# Table of calculated formation energy, volume per atom and band gap for crystals that contain zinc

This section reports calculated formation energy, volume per atom and band gap for 14 crystals that contain zinc. All values were obtained with PBE+D3(BJ) as implemented in VASP.

```
crystal         structure  formation energy (eV/atom)  volume per atom (Å³)  band gap (eV)
Zn2Ge2Te3Se3           Cm                       -0.12                26.241            0.0
Zn2CdPb             F-43m                        0.25                21.355            0.0
ZnTe            rock salt                       -0.17                22.841            0.0
Zn2AsBr               R3m                       -0.35                25.038            0.0
Zn2HgBiP             P4mm                        0.13                24.241            0.0
Zn2Ga2Te5           P-3m1                       -0.18                24.448            0.0
Zn2Si2Te3Se3           Cm                       -0.13                25.259            0.0
Zn2GeSnS6              R3                       -0.46                19.029            0.2
ZnSn5O6                Cm                       -1.30                17.285            0.7
ZnTe          zinc blende                       -0.38                28.210            1.3
CdZnS2               P3m1                       -0.74                22.229            1.4
MgZnO2           I4_1/amd                       -2.11                 9.623            1.9
TiZnCl2O2            Pmm2                       -2.00                16.688            2.2
Zn2SiGeN4              Pc                       -0.56                10.966            2.5
```

As a rule, the crystals whose volume per atom is larger are those whose band gap is smaller. The tendency is not without exceptions. The tendency does not hold for ZnTe (zinc blende) and Zn2CdPb: with 28.210 Å³ the volume per atom of ZnTe (zinc blende) is larger than the 21.355 Å³ of Zn2CdPb, while the band gap of ZnTe (zinc blende), 1.3 eV, is larger than that of Zn2CdPb, 0.0 eV. Among the crystals in the table, 3 contain oxygen. Their mean volume per atom is 14.532 Å³, while that of the rest is 22.714 Å³.

Calculations of this kind do not establish whether all of these crystals can be synthesised, and some of them exist only on paper.